**Computed maximum gap near the Fermi level, maximum shift of a host atom and outward shift of the neighbours for point defects in crystals that contain zinc**

For 8 point defects in crystals that contain zinc, the maximum gap near the Fermi level, maximum shift of a host atom and outward shift of the neighbours were computed with PBE using VASP, and the results are given in the table.

| crystal | crystal structure | defect | max. gap near the Fermi level (eV) | max. shift of a host atom (Å) | mean outward shift of neighbours (Å) |
|---|---|---|---|---|---|
| ZnS | R3m | Zn vacancy (site 1 of 5), cell of 29 atoms | 1.899 | 0.1 | -0.035 |
| MgZn5O6 | P31m | Zn vacancy (site 1 of 2), cell of 35 atoms | 1.301 | 0.2 | 0.222 |
| Mg5Zn3O8 | C2/m | O vacancy (site 3 of 4), cell of 31 atoms | 1.591 | 0.3 | -0.066 |
| MnZnF4 | Cmmm | Mn vacancy, cell of 23 atoms | 1.068 | 0.3 | 0.161 |
| ZnGaTlO4 | R3m | O vacancy (next to 1 Ga), cell of 27 atoms | 0.839 | 0.5 | 0.257 |
| CdZnS2 | P3m1 | S vacancy (next to 3 Cd and 1 Zn), cell of 35 atoms | 1.735 | 0.6 | -0.265 |
| HgZnTe2 | P-4m2 | Te vacancy, cell of 31 atoms | 0.692 | 0.9 | -0.099 |
| Mg2Zn2HgTe5 | R3m | Mg-on-Te antisite (site 1 of 5), cell of 30 atoms | 0.327 | 1.9 | -0.019 |

The largest maximum gap near the Fermi level belongs to the Zn vacancy in ZnS (1.899 eV), the smallest to the Mg-on-Te antisite in Mg2Zn2HgTe5 (0.327 eV). In most cases, a crystal with a larger maximum shift of a host atom than another has the smaller maximum gap near the Fermi level of the two. Compared with the Mn vacancy in MnZnF4, the S vacancy in CdZnS2 has a larger maximum shift of a host atom (0.6 Å versus 0.3 Å) but a larger maximum gap near the Fermi level (1.735 eV versus 1.068 eV), contrary to the general pattern.